The following table holds mean nearest-neighbour distance and Young's modulus of 8 crystals of space group P6_3mc that contain sulfur, as computed with LDA in SIESTA.

| crystal | mean nearest-neighbour distance (Å) | Young's modulus (GPa) |
|---|---|---|
| ReTeS | 2.49 | 95.74 |
| ZnS | 2.29 | 92.82 |
| PtS2 | 2.38 | 86.86 |
| SnS2 | 2.59 | 69.06 |
| HfS2 | 2.51 | 66.46 |
| ZnHgS2 | 2.37 | 58.49 |
| GaInS2 | 2.43 | 57.03 |
| MgHgS2 | 2.47 | 42.62 |

The mean nearest-neighbour distance and the Young's modulus vary here without any clear connection.